Volume per atom, density of states near the Fermi level and formation energy for a set of crystals that contain palladium

Here we give the volume per atom, density of states near the Fermi level and formation energy of 18 crystals that contain palladium. The values come from PBE calculations in VASP.

```
crystal      structure  volume per atom (Å³)  DOS within 0.2 eV of the Fermi level (states/eV per atom)  formation energy (eV/atom)
PdPtIr2Si4          Pm                 14.81                                                       0.15                      −0.694
Pd3Pt3Si2Ge        P-6                 15.01                                                       0.21                      −0.644
Ca2Pd3Ge          R-3m                 19.20                                                       0.31                      −0.777
AgAuPdBi          R-3m                 19.80                                                       0.32                      −0.043
Ni2Pd2SiGe3         Pm                 14.82                                                       0.32                      −0.393
Pd2GeBi             Cm                 19.46                                                       0.35                      −0.236
Co3PdSi3Ge          Pm                 12.92                                                       0.36                      −0.449
PdRuSi4         P4/mmm                 15.71                                                       0.37                      −0.274
In2PdPt           C2/m                 18.78                                                       0.37                      −0.322
Sr2PdIrO6         I4/m                 13.26                                                       0.41                      −1.535
Pd4Ir2SiGe2         Pm                 15.33                                                       0.42                      −0.416
Ba2Pd4Bi3P        P4mm                 26.42                                                       0.57                      −0.552
Pd3Mo           I4/mmm                 15.11                                                       0.80                      −0.059
PdRu4            P-3m1                 14.06                                                       0.99                       0.023
CoNi2Pd          F-43m                 12.31                                                       1.28                       0.148
Pd2Pt3            R-3m                 15.44                                                       1.90                      −0.029
Pd2Pt        CdI2 type                 15.35                                                       2.04                      −0.020
Pd2Pt           I4/mmm                 15.37                                                       2.10                      −0.014
```

The density of states near the Fermi level ranges from 0.15 states/eV per atom for PdPtIr2Si4 to 2.10 states/eV per atom for Pd2Pt (I4/mmm). As a rule, the formation energy is higher where the density of states near the Fermi level is higher. The rule does not always hold. Compare Ba2Pd4Bi3P and AgAuPdBi: density of states near the Fermi level 0.57 states/eV per atom and 0.32 states/eV per atom, formation energy −0.552 eV/atom and −0.043 eV/atom. Here the crystal with the higher density of states near the Fermi level has the lower formation energy, against the trend. The mean density of states near the Fermi level is 0.30 states/eV per atom for the 6 crystals that contain silicon, and 0.95 states/eV per atom for the rest.